### Table of mean nearest-neighbour distance and maximum zone-centre phonon frequency without LO shift for crystals of four elements

For 15 crystals of four elements, mean nearest-neighbour distance and maximum zone-centre phonon frequency without LO shift were computed using MACE-MPA-0 in MACE, and the results are collected below. Calculations of this kind do not show whether all of these crystals can be made. Some exist only on paper.

```
crystal       structure  mean nearest-neighbour distance (Å)  max. phonon at Γ, no LO shift (cm⁻¹)
TiSi2SnO8          Immm                                 1.84                                   843
Al3Ga2InN6           Pm                                 1.93                                   746
YAl2GaN4           P3m1                                 1.97                                   732
KYMgH6             P3m1                                 2.03                                  1313
TiAlBi2O6          I4/m                                 2.05                                   614
Ta2CuHgO6           R32                                 2.08                                   811
Ti3V2MoN6          Pmm2                                 2.09                                   507
SrSc4PbO8          Amm2                                 2.16                                   600
ScTaGe2O6         Fm-3m                                 2.17                                   864
AlWMoC             P3m1                                 2.32                                   478
FeCoNiPt           P4mm                                 2.48                                   216
Ni2Cu3AgSn2         R3m                                 2.60                                   193
Zr2HfTiSe8         Pmm2                                 2.73                                   197
Rb2Sr8Si3S5        Fmm2                                 2.88                                   349
Cs4SnPb3Br12      Im-3m                                 3.23                                   172
```

Of all entries, KYMgH6 has the highest maximum zone-centre phonon frequency without LO shift (1313 cm⁻¹) and Cs4SnPb3Br12 the lowest (172 cm⁻¹). In general, the maximum zone-centre phonon frequency without LO shift falls as the mean nearest-neighbour distance rises, with a few departures. ScTaGe2O6 and YAl2GaN4 go against this: ScTaGe2O6 has the larger mean nearest-neighbour distance (2.17 Å against 1.97 Å), yet its maximum zone-centre phonon frequency without LO shift is higher, 864 cm⁻¹ against 732 cm⁻¹.